**Young's modulus, transverse speed of sound and formation energy for a set of crystals that contain oxygen**

The table lists 9 crystals that contain oxygen with their Young's modulus, transverse speed of sound and formation energy, all calculated with MACE-MPA-0+D3(BJ) in MACE 0.3.16.

<table>
<tr><th>crystal</th><th>structure</th><th>Young's modulus (GPa)</th><th>transverse speed of sound (km/s)</th><th>formation energy (eV/atom)</th></tr>
<tr><td>LaScAl2O6</td><td>R3</td><td>271.8</td><td>4.521</td><td>-3.49</td></tr>
<tr><td>SrTiO3</td><td>R3m</td><td>193.0</td><td>3.873</td><td>-3.39</td></tr>
<tr><td>Zr2HfSiO8</td><td>C222</td><td>133.6</td><td>2.954</td><td>-3.32</td></tr>
<tr><td>BaTiO3</td><td>R3m</td><td>163.2</td><td>3.296</td><td>-3.32</td></tr>
<tr><td>BaZrHfSnO6</td><td>Fmm2</td><td>164.8</td><td>3.005</td><td>-3.11</td></tr>
<tr><td>LuGaO3</td><td>R32</td><td>195.0</td><td>2.965</td><td>-2.92</td></tr>
<tr><td>CdAgPO4</td><td>Cmcm</td><td>82.6</td><td>2.265</td><td>-1.70</td></tr>
<tr><td>Sr6SnPbO2</td><td>P4/mmm</td><td>91.6</td><td>2.651</td><td>-1.64</td></tr>
<tr><td>NaLiN2O6</td><td>R-3</td><td>52.5</td><td>2.999</td><td>-1.19</td></tr>
</table>

- The highest formation energy in the set belongs to NaLiN2O6 at -1.19 eV/atom, the lowest to LaScAl2O6 at -3.49 eV/atom.
- As a tendency, the crystals with the higher formation energies are those with the lower Young's moduli, with some exceptions.
- This does not hold for LuGaO3 against Zr2HfSiO8. With -2.92 eV/atom its formation energy is higher than the -3.32 eV/atom of Zr2HfSiO8, but its Young's modulus is higher: 195.0 GPa compared with 133.6 GPa.